**Crystals that contain nickel: mean nearest-neighbour distance and c-axis product of resistivity and mean free path**

The table below lists the calculated mean nearest-neighbour distance and c-axis product of resistivity and mean free path of 6 crystals that contain nickel. All values were obtained with PBEsol in SIESTA 5.4.2.

| crystal | structure | mean nearest-neighbour distance (Å) | c-axis product of resistivity and mean free path (×10⁻¹⁶ Ω m²) |
|---|---|---|---|
| NiTe2 | CdI2 type | 2.59 | 12.86 |
| NiCu | R-3m | 2.47 | 11.23 |
| NiS | NiAs type | 2.34 | 6.85 |
| TiNi | P4/mmm | 2.57 | 4.93 |
| NiRu | R-3m | 2.52 | 4.89 |
| NiRh | P4/mmm | 2.55 | 4.28 |

No consistent connection between mean nearest-neighbour distance and c-axis product of resistivity and mean free path can be read from these values. The largest c-axis product of resistivity and mean free path in the table belongs to NiTe2 (12.86 ×10⁻¹⁶ Ω m²), the smallest to NiRh (4.28 ×10⁻¹⁶ Ω m²).